Here are density, band gap, mean nearest-neighbour distance and lattice parameter b for 7 crystals of space group P2 that contain oxygen. All values come from LAK calculations run in VASP 6.6.1.

| crystal | density (g/cm³) | band gap (eV) | mean nearest-neighbour distance (Å) | b (Å) |
|---|---|---|---|---|
| NbIn2SbO8 | 6.4 | 3.23 | 1.99 | 5.831 |
| TaNbIn2O8 | 7.0 | 3.87 | 1.98 | 5.863 |
| GeSn3O8 | 6.8 | 2.21 | 1.97 | 5.670 |
| NbVIn2O8 | 5.8 | 2.38 | 1.92 | 5.796 |
| Ti3GeO8 | 4.7 | 2.59 | 1.90 | 5.500 |
| Si3GeO8 | 4.9 | 5.21 | 1.77 | 5.129 |
| SnSiO4 | 4.1 | 2.92 | 1.71 | 5.257 |

- Of all crystals in the table, TaNbIn2O8 has the largest lattice parameter b (5.863 Å) and Si3GeO8 the smallest lattice parameter b (5.129 Å).
- Roughly speaking, mean nearest-neighbour distance follows lattice parameter b: a larger lattice parameter b mostly goes with a larger mean nearest-neighbour distance.
- TaNbIn2O8 and NbIn2SbO8 don't fit this. The lattice parameter b of TaNbIn2O8 is larger (5.863 Å vs. 5.831 Å), but its mean nearest-neighbour distance of 1.98 Å is smaller than the 1.99 Å of NbIn2SbO8.